Values of mean nearest-neighbour distance, density and band gap calculated for crystals that contain sulfur

Calculated values of mean nearest-neighbour distance, density and band gap for 9 crystals that contain sulfur are collected in the table. All calculations used PBEsol and were run in the unnamed plane-wave code.

| crystal | structure | mean nearest-neighbour distance (Å) | density (g/cm³) | band gap (eV) |
|---|---|---|---|---|
| Hg4Te3S | Pmm2 | 2.686 | 7.896 | 0.0 |
| Zr2Si2SeS | P4mm | 2.624 | 5.581 | 0.0 |
| Nb2P2SeS | Imm2 | 2.484 | 6.036 | 0.0 |
| Nb4P4SeS3 | C2 | 2.461 | 5.757 | 0.0 |
| Na2Cu4S3 | C2/m | 2.391 | 4.561 | 0.0 |
| WS3 | P6/mmm | 2.323 | 4.263 | 0.0 |
| GaCuS2 | P3m1 | 2.232 | 4.434 | 0.0 |
| PdS2 | Pbca | 2.168 | 5.016 | 0.0 |
| SiS2 | I-42d | 2.141 | 2.351 | 2.9 |

The mean nearest-neighbour distance ranges from 2.141 Å for SiS2 to 2.686 Å for Hg4Te3S. Crystals with a larger mean nearest-neighbour distance tend to have a higher density as well. The trend does not hold for WS3 relative to PdS2. The mean nearest-neighbour distance is larger for WS3 (2.323 Å) than for PdS2 (2.168 Å), while the density is lower for WS3 (4.263 g/cm³) than for PdS2 (5.016 g/cm³).